**The density and volume per atom of crystals of space group R3m that contain tellurium**

The values in the table were not taken from experiment but calculated with vdW-DF-cx in SIESTA: they gave the density and volume per atom of 8 crystals of space group R3m that contain tellurium. We obtained the mean atomic mass from the formula of each crystal, not from the calculations.

| crystal | density (g/cm³) | mean atomic mass (u) | volume per atom (Å³) |
|---|---|---|---|
| InTe | 5.62 | 121.21 | 35.8 |
| Ga3SbTe6 | 6.37 | 109.65 | 28.6 |
| GeSb2Te3Se | 6.14 | 111.13 | 30.1 |
| MgHgTeSe | 5.67 | 107.87 | 31.6 |
| GeTe | 5.99 | 100.11 | 27.7 |
| Sc2SnTe4 | 5.63 | 102.72 | 30.3 |
| MgCdTe2 | 4.70 | 97.98 | 34.6 |
| Sc3SbTe6 | 5.59 | 102.22 | 30.3 |

On the whole, the volume per atom was smaller where the density was higher. One exception was MgHgTeSe. Its density of 5.67 g/cm³ was higher than the 5.59 g/cm³ of Sc3SbTe6, but its volume per atom of 31.6 Å³ was larger than the 30.3 Å³ of Sc3SbTe6. We used the relation that density equals the mean atomic mass over the volume per atom. For masses in u and volumes in Å³, the result was multiplied by 1.6605 to obtain g/cm³. Reading down the column, we found the largest volume per atom for InTe (35.8 Å³) and the smallest volume per atom for GeTe (27.7 Å³).